## The minimum direct gaps of crystals that contain sodium

For 8 crystals that contain sodium we tabulate the minimum direct gaps. These are computed results, obtained with HSEsol using VASP. Before these calculations, the structures were relaxed using PBE, which is not the method used for the values here. The mean atomic mass in the table is not a calculated result. It follows directly from the chemical formula.

| crystal | mean atomic mass (u) | minimum direct gap (eV) |
|---|---|---|
| NaScF4 (R-3m) | 23.99 | 8.54 |
| Na2TiF6 (P-3m1) | 23.09 | 6.77 |
| NaTeH6O6F (R3) | 18.11 | 5.35 |
| K2Na2GeSe4 (Fddd) | 56.97 | 2.34 |
| Na2Bi2SO3 (Imm2) | 68.00 | 2.14 |
| Na4MgTe2Cl2 (I4/mmm) | 49.15 | 2.11 |
| Na2SnPbI6 (P4/m) | 113.33 | 1.61 |
| NaCaIn3P4 (P-43m) | 59.05 | 1.07 |

For the minimum direct gap, the extremes are NaScF4 (8.54 eV) and NaCaIn3P4 (1.07 eV), the former being the largest and the latter the smallest. There is a tendency, rather than a strict rule, for a higher mean atomic mass to accompany a smaller minimum direct gap. One case running against this is NaScF4, whose mean atomic mass (23.99 u) exceeds that of NaTeH6O6F (18.11 u) while its minimum direct gap (8.54 eV) is larger than that of NaTeH6O6F (5.35 eV).